# Computed net spin moments per atom for crystals of space group R32

For 10 crystals of space group R32 we calculated the net spin moments per atom with r2SCAN, using VASP. The results are collected in the table below. The structures used here were first relaxed with PBEsol. The tabulated values were then calculated on those fixed structures. Unlike the other columns, the mean atomic mass needs no calculation, since the formula alone determines it.

\begin{tabular}{lrr}
\hline
crystal & mean atomic mass (u) & net moment per atom (μB) \\
\hline
Cr6Sb5P & 79.31 & 1.4 \\
Cr6As5P & 59.80 & 1.3 \\
LaAlFe2O6 & 37.36 & 1.0 \\
MnFeC2O6 & 23.08 & 0.9 \\
LaFe2BiO6 & 55.56 & 0.9 \\
CaHfFe2O6 & 42.63 & 0.8 \\
Cr3Pt2W3 & 137.21 & 0.5 \\
V2Ga3As3 & 66.98 & 0.4 \\
CaZrRu2O6 & 42.94 & 0.2 \\
LaRu2BiO6 & 64.60 & 0.2 \\
\hline
\end{tabular}

No clear trend links mean atomic mass to net spin moment per atom in this set of crystals. For the 3 crystals that contain chromium, the mean net spin moment per atom comes to 1.1 μB. For all others it comes to 0.6 μB.